# Calculated electron affinity, band gap and ionisation energy of films with (001) faces

Using GPAW 26.7.0 with HSE06@PBE, we calculated the electron affinity, band gap and ionisation energy of 10 films with (001) faces. Here are the numbers. We took structures that had already been relaxed with PBE.

```
crystal	crystal structure	film	electron affinity (eV)	band gap (eV)	ionisation energy (eV)
ZnF2(001)	rutile	7.9 Å	3.81	5.9	9.68
BiAsO4(001)	I4_1/a	5.9 Å	4.40	3.9	8.29
ZnSn2O5(001)	Cmcm	10.4 Å	5.80	2.2	8.01
LuTaO4(001)	P2/c	10.5 Å	2.49	5.4	7.84
Na3AsS4(001)	P-42_1c	18.0 Å	3.92	2.7	6.64
ZrHfO4(001)	P2_1	15.8 Å	1.32	4.5	5.77
Ge(001)	P4_32_12	7.1 Å, H-capped	3.46	2.0	5.51
SrO(001)	rock salt	7.8 Å	1.12	3.7	4.85
PbTe(001)	rock salt	9.8 Å	3.59	1.2	4.82
BaSiN2(001)	Cmce	11.5 Å	1.01	3.0	3.97
```

Of all the crystals listed, ZnF2(001) has the highest ionisation energy at 9.68 eV, while BaSiN2(001) has the lowest at 3.97 eV. Crystals with a larger electron affinity tend to have a higher ionisation energy as well, though not in every case. The trend does not hold for PbTe(001) and ZrHfO4(001). The electron affinity is 3.59 eV for PbTe(001) and 1.32 eV for ZrHfO4(001), while the ionisation energy is 4.82 eV for PbTe(001), which is lower than the 5.77 eV of ZrHfO4(001).